**Calculated density and lattice parameter a of crystals of space group R32 that contain gold**

Here we collect the density and lattice parameter a of 6 crystals of space group R32 that contain gold. The values come from calculations with r2SCAN, run in the unnamed plane-wave code. The formula alone gives the mean atomic mass. No calculation is needed for it.

```
crystal,density (g/cm³),a (Å),mean atomic mass (u)
InAu6Bi5,12.873,7.9024,195
Au5Sn,16.611,5.1298,184
InAu5,16.824,5.0552,183
AgAu5,17.266,5.0031,182
Au5Pd,17.670,4.9521,182
In5Au6Bi,11.867,7.5449,164
```

The lattice parameter a tends to fall as the density rises. When the density is higher, the lattice parameter a is mostly smaller. InAu6Bi5 and In5Au6Bi break the pattern. The density is 12.873 g/cm³ for InAu6Bi5 and 11.867 g/cm³ for In5Au6Bi. The lattice parameter a is 7.9024 Å for InAu6Bi5 and 7.5449 Å for In5Au6Bi, so that of InAu6Bi5 is larger. We can split the table in two. The 3 crystals that contain indium average 6.8342 Å in lattice parameter a. The others average 5.0283 Å.